This table lists the density, formation energy and volume per atom of 6 crystals that contain vanadium, calculated with PBE in Quantum ESPRESSO. No calculation is needed for the mean atomic mass, since the formula fixes it.

```
crystal   structure  density (g/cm³)  formation energy (eV/atom)  mean atomic mass (u)  volume per atom (Å³)
LiV2O4       spinel             4.07                       −2.33                    25                10.067
ZrVMnOs       F-43m            10.80                       −0.23                    97                14.892
Ti4VCN4         R3m             5.42                       −1.44                    31                 9.516
BaV2PbO6      P-6m2             6.63                       −2.19                    54                13.589
TiVO4          Cmcm             3.64                       −2.62                    27                12.386
VIrO3           R3c             9.06                       −1.29                    58                10.675
```

Among these, ZrVMnOs has the highest density (10.80 g/cm³) and TiVO4 has the lowest density (3.64 g/cm³). In most cases, the crystals with a higher density also show a higher mean atomic mass. LiV2O4 doesn't follow this tendency: its density is higher than that of TiVO4 (4.07 g/cm³ against 3.64 g/cm³), yet its mean atomic mass is lower (25 u against 27 u). TiVO4 has the heavier atoms but is still the less dense of the two. Its atoms take up more room, at 12.386 Å³ each compared with 10.067 Å³ for LiV2O4. Because density is mean atomic mass divided by volume per atom, that is enough to put TiVO4 behind. Volumes from PBE tend to be a little larger than measured ones, which makes the densities slightly too low.